## Computed minimum optical phonon frequency, longitudinal speed of sound and elastic constant C12 for crystals that contain lutetium

Calculations with UPET 0.3.1 at the PET-OMat-S+D3(BJ) level yielded the minimum optical phonon frequency, longitudinal speed of sound and elastic constant C12 reported below for 7 crystals that contain lutetium.

```
crystal               min. optical phonon at Γ (cm⁻¹)  longitudinal speed of sound (km/s)  C12 (GPa)
LuTaO4 (R-3m)                                    38.8                                6.10     151.39
LaLuO3 (P-6m2)                                   74.5                                5.00      97.53
LuNiP (half-Heusler)                            219.5                                5.11      80.81
LuScB2S6 (R-3)                                   39.8                                5.59      66.42
Lu2ZnS4 (spinel)                                 48.4                                4.44      59.98
LuY2Ni3Sb3 (P3m1)                                83.2                                4.95      57.80
LuVS4 (I4_1/amd)                                -47.1                                4.72      24.12
```

Across the table, the longitudinal speed of sound generally follows the elastic constant C12: where the elastic constant C12 is higher, the longitudinal speed of sound is usually higher too. For LaLuO3 and LuScB2S6 the tendency does not hold. With 97.53 GPa, the elastic constant C12 of LaLuO3 is higher than the 66.42 GPa of LuScB2S6, yet its longitudinal speed of sound, 5.00 km/s, is lower than 5.59 km/s. The longitudinal speed of sound is highest for LuTaO4 (6.10 km/s) and lowest for Lu2ZnS4 (4.44 km/s). Following common practice, imaginary phonon frequencies appear in the table with a negative sign. A structure with such a mode is not stable in the form in which it was computed.